For 6 crystals that contain zinc, the formation energies were calculated with RPA@r2SCAN using VASP, and the results are given below. The crystal structures had been relaxed with r2SCAN before these calculations. The mean atomic mass in the table is not a calculated result but follows directly from the formula.

```
crystal	structure	formation energy (eV/atom)	mean atomic mass (u)
TiZnH6	R-3m	0.41	14.9
ZnPdO2	R-3m	-0.79	50.9
ZnCdO2	P-4m2	-1.42	52.4
SrZn2P2	P-3m1	-0.83	56.1
ScZnAsSe	R3m	-0.89	66.1
ZnSe	wurtzite	-0.90	72.2
```

The highest formation energy belongs to TiZnH6, at 0.41 eV/atom, while ZnCdO2 has the lowest, at -1.42 eV/atom. As a tendency, the mean atomic mass decreases as the formation energy increases, so crystals with a higher formation energy mostly show a lower mean atomic mass. An exception is ScZnAsSe, whose formation energy of -0.89 eV/atom is higher than that of ZnCdO2 (-1.42 eV/atom), while its mean atomic mass, 66.1 u, is higher than that of ZnCdO2, 52.4 u.